Listed below are the density and lattice parameter a of 10 crystals of space group Pnma that contain silicon, as calculated with LDA in GPAW. The column with the mean atomic mass needs no calculation, since the formula alone determines it.

| crystal | mean atomic mass (u) | density (g/cm³) | a (Å) |
|---|---|---|---|
| MgSiO3 | 20.1 | 4.153 | 4.914 |
| NiSi | 43.4 | 6.230 | 5.097 |
| PdSi | 67.3 | 7.810 | 5.534 |
| HfFeSi | 87.5 | 10.502 | 6.258 |
| TiPtSi | 90.3 | 10.519 | 6.258 |
| ZrPtSi | 104.8 | 11.043 | 6.536 |
| HfRuSi | 102.5 | 11.201 | 6.319 |
| HfPdSi | 104.3 | 11.232 | 6.481 |
| PtSi | 111.6 | 12.621 | 5.556 |
| TaPtSi | 134.7 | 15.261 | 6.345 |

- In most cases, the crystal with the larger lattice parameter a also has the higher mean atomic mass.
- This does not hold for HfRuSi and PtSi. The lattice parameter a of HfRuSi is larger (6.319 Å against 5.556 Å), but its mean atomic mass of 102.5 u is lower than the 111.6 u of PtSi.
- The tendency also breaks down for ZrPtSi and TaPtSi. Although ZrPtSi has a larger lattice parameter a than TaPtSi, 6.536 Å versus 6.345 Å, its mean atomic mass of 104.8 u is lower than the 134.7 u of TaPtSi.
- The 3 crystals that contain hafnium have a mean lattice parameter a of 6.353 Å, while the others average 5.749 Å.